Listed below are the formation energy and mean nearest-neighbour distance of 13 crystals of space group Cm. All values are calculated, with PET-OMAD-S as the method and UPET as the program.

```
crystal      formation energy (eV/atom)  mean nearest-neighbour distance (Å)
Al2Ga3Sb4As                       -0.15                                2.577
AlGa3B2N6                         -0.72                                1.703
Hf2CN                             -1.37                                2.261
Ga4PN3                            -0.07                                1.821
Si4GeC3                            0.15                                1.945
Ga2PN                             -0.28                                2.072
Al2In3As4P                        -0.29                                2.474
Hg6Te5Se                          -0.14                                2.753
Al3Ga2InAs6                       -0.34                                2.466
Cs4Sb3Br3                         -1.01                                3.235
AlGa4Sb4As                        -0.15                                2.576
Ga4Sb3P                           -0.15                                2.507
Na4Sb3Br3                         -0.80                                2.846
```

The data do not show any evident connection between the formation energy and the mean nearest-neighbour distance. Of the crystals in the table, Si4GeC3 has the highest formation energy, at 0.15 eV/atom, and Hf2CN the lowest, at -1.37 eV/atom.